Calculated mean nearest-neighbour distance and surface energy: films that contain copper

What the table holds is the mean nearest-neighbour distance and surface energy of 10 films that contain copper, and every value comes from a PET-OMat-S calculation run in UPET 0.3.1.

```
crystal        crystal structure    film  mean nearest-neighbour distance (Å)  surface energy (J/m²)
Cu3Se2(100)              P-42_1m  12.5 Å                               2.3783                   1.00
AlCu(11-20)                 R-3m   8.3 Å                               2.5558                   1.24
CuSe2(100)                  Pnnm  12.7 Å                               2.4066                   0.39
Ni3Cu(100)                I4/mmm   3.5 Å                               2.4039                   2.13
NiCu3Ag2(100)               C2/m  11.9 Å                               2.5753                   1.22
Al2Cu(100)                I4/mcm  15.2 Å                               2.5170                   1.23
LaCu2Sn2(100)             P4/nmm   4.5 Å                               2.6989                   0.85
CoNiCu(010)                 Imm2   5.4 Å                               2.4701                   2.20
CuPt(110)                 P4/mmm   3.9 Å                               2.6162                   1.82
Ni2Cu5(100)                 C2/m  12.4 Å                               2.4834                   1.86
```

Nothing in the table has a mean nearest-neighbour distance above that of LaCu2Sn2(100), 2.6989 Å, or below that of Cu3Se2(100), 2.3783 Å. As for mean nearest-neighbour distance and surface energy, I can't see a clear link between them in these numbers. In mean nearest-neighbour distance, CuSe2(100) and Ni3Cu(100) are almost level, 2.4066 Å against 2.4039 Å. In surface energy they are clearly apart, 0.39 J/m² against 2.13 J/m².